Films that contain gallium: band gap and surface energy

The table below gives the calculated band gap and surface energy of 14 films that contain gallium, obtained with PBE in VASP.

| crystal | crystal structure | film | band gap (eV) | surface energy (J/m²) |
|---|---|---|---|---|
| AlGaIn3As3N2(010) | Cm | 3.9 Å | 1.75 | 0.322 |
| Al2Ga3P5(100) | I-4m2 | 7.8 Å | 1.33 | 0.794 |
| Al3GaPN3(11-20) | P3m1 | 5.0 Å | 1.14 | 1.111 |
| Ga4InSb5(11-20) | R3m | 4.5 Å | 0.96 | 0.328 |
| AlGa2SbP2(100) | I-4m2 | 4.1 Å | 0.94 | 0.489 |
| AlGa3As2P2(010) | Cm | 9.9 Å | 0.91 | 0.673 |
| Ga6As5P(010) | Cm | 18.2 Å | 0.81 | 0.580 |
| AlGaPN(11-20) | R3m | 8.7 Å | 0.27 | 0.273 |
| SrGa2In2(010) | Imm2 | 4.9 Å | 0.00 | 0.499 |
| YGa2(11-20) | P6/mmm | 6.4 Å | 0.00 | 1.191 |
| GaBP2(100) | P-4m2 | 8.8 Å | 0.00 | 0.883 |
| GaSb(110) | P4/mmm | 8.7 Å | 0.00 | 0.333 |
| Ti2GaAs3(11-20) | P-6m2 | 3.6 Å | 0.00 | 0.692 |
| GaSe(11-20) | NiAs type | 5.8 Å | 0.00 | 0.348 |

Across these crystals, the surface energy shows no clear trend with the band gap. Splitting the table, the 6 crystals that contain aluminium give a mean band gap of 1.06 eV, the remainder 0.22 eV.